## Table of change in volume per atom and density of states near the Fermi level for point defects in crystals that contain oxygen

We calculate the change in volume per atom and density of states near the Fermi level of 17 point defects in crystals that contain oxygen with PBEsol in the unnamed plane-wave code, and the table below gives the results.

```
crystal    crystal structure                                         defect  change in volume (%)  DOS within 0.4 eV of the Fermi level (states/eV per atom)
BaMoO3      cubic perovskite                     Cs-doped, cell of 40 atoms                  0.13                                                       0.36
Ti2O               CdI2 type                      N-doped, cell of 27 atoms                  0.20                                                       0.46
In2CuO4               spinel                     Ge-doped, cell of 28 atoms                 -1.93                                                       0.50
TaIrO4                Pmn2_1                     Ti-doped, cell of 24 atoms                 -1.40                                                       0.37
BaRu2O6                P-31m                     Fe-doped, cell of 27 atoms                 -1.45                                                       0.44
Sr2RuO4               I4/mmm                                          5% Cl                  4.02                                                       0.45
Cr2GaAuO4               C2/m  25% Rh, −1% biaxial strain in the (001) plane                  1.02                                                       0.22
Ti4O5                   I4/m                                       6.25% Cd                  2.27                                                       0.41
VO2                 P4_2/mnm                     Br-doped, cell of 24 atoms                  6.07                                                       0.53
LiTi2O4                 Imm2                     Bi-doped, cell of 35 atoms                  7.12                                                       0.21
Ba2NbFeO6             P4/mmm                     Pb-doped, cell of 30 atoms                 -0.57                                                       0.23
Al2CuO4               spinel                     Ge-doped, cell of 28 atoms                  1.24                                                       0.47
RuO2                P4_2/mnm                     Na-doped, cell of 24 atoms                  2.79                                                       0.56
ScMnAsO               P4/nmm                     Hf-doped, cell of 32 atoms                 -0.86                                                       0.36
CdNi2O4               I4_1/a                     Ga-doped, cell of 28 atoms                 -2.71                                                       0.44
Al2NiO4               spinel                     Ti-doped, cell of 28 atoms                  1.66                                                       0.44
SrNb3O6                  R3m                     Ba-doped, cell of 70 atoms                  0.37                                                       0.43
```

Of all entries, Na-doped RuO2 shows the highest density of states near the Fermi level (0.56 states/eV per atom) and Bi-doped LiTi2O4 the lowest density of states near the Fermi level (0.21 states/eV per atom). We find no clear link between density of states near the Fermi level and change in volume per atom here.